For this exercise we computed the mean nearest-neighbour distance, minimum direct gap and effective electron mass of 7 crystals that contain indium with RPBE, using VASP, and collected the results in the following table.

\begin{tabular}{lrrrr}
\hline
crystal & structure & mean nearest-neighbour distance (Å) & minimum direct gap (eV) & electron mass (mₑ) \\
\hline
Sc3In2N5 & I4/mmm & 2.2691 & 0.5 & 0.29 \\
AlInAsP & Pmm2 & 2.4960 & 0.9 & 0.08 \\
Al5InAs6 & P31m & 2.5115 & 1.3 & 0.09 \\
VInSi2O8 & I-4m2 & 1.7230 & 1.0 & 2.20 \\
ScAl2InN4 & R3m & 2.1652 & 2.4 & 0.58 \\
Sc5InN6 & P2/m & 2.2667 & 0.6 & 0.30 \\
Al5InN6 & P31m & 1.9304 & 2.9 & 0.28 \\
\hline
\end{tabular}

The effective electron mass is largest for VInSi2O8, at 2.20 mₑ, and smallest for AlInAsP, at 0.08 mₑ. Crystals with a larger effective electron mass tend to have a smaller mean nearest-neighbour distance.

Not every pair follows the trend. Compare Sc5InN6 and Al5InN6: the effective electron mass is 0.30 mₑ for Sc5InN6 and 0.28 mₑ for Al5InN6, while the mean nearest-neighbour distance is 2.2667 Å and 1.9304 Å, so here the mean nearest-neighbour distance is larger for the crystal whose effective electron mass is larger. Grouping the crystals gives the following means for the effective electron mass: 0.26 mₑ for the 4 that contain aluminium, and 0.93 mₑ for the remainder.